### Calculated bulk modulus, maximum zone-centre phonon frequency without LO shift and density of crystals that contain tellurium

Calculations with LDA in CP2K have given us the bulk modulus, maximum zone-centre phonon frequency without LO shift and density of 12 crystals that contain tellurium, which are set out in the table below.

| crystal | structure | bulk modulus (GPa) | max. phonon at Γ, no LO shift (cm⁻¹) | density (g/cm³) |
|---|---|---|---|---|
| Zn2TeSe | P3m1 | 61.3 | 223.60 | 5.7 |
| Sn7TeSe6 | C2/m | 57.3 | 149.63 | 6.5 |
| Ge3SnTe4 | C2/m | 53.6 | 156.91 | 6.6 |
| Cd2TeSe | R3m | 49.6 | 184.22 | 5.9 |
| Cd2HgTe2Se | P3m1 | 48.2 | 174.40 | 6.6 |
| Sb2Te3 | R-3m | 42.7 | 166.70 | 6.6 |
| ScSb3Te2Se4 | R3m | 41.5 | 249.50 | 6.1 |
| InBiSb2Te6 | R3m | 41.4 | 164.29 | 7.1 |
| Sc2TeSe2 | R3m | 36.4 | 278.64 | 5.2 |
| Al4TeSeS2 | Pm | 34.5 | 470.03 | 3.1 |
| In4Te2SeS | P3m1 | 29.9 | 234.05 | 5.6 |
| Ga4TeSeS2 | Pm | 27.4 | 371.90 | 4.6 |

- In most cases, the crystals whose maximum zone-centre phonon frequency without LO shift is higher are those whose density is lower.
- The comparison between Cd2HgTe2Se and Sn7TeSe6 runs the other way. Although the maximum zone-centre phonon frequency without LO shift of Cd2HgTe2Se is higher, at 174.40 cm⁻¹ against 149.63 cm⁻¹, its density is higher, at 6.6 g/cm³ against 6.5 g/cm³.
- The density ranges from 3.1 g/cm³ for Al4TeSeS2 up to 7.1 g/cm³ for InBiSb2Te6.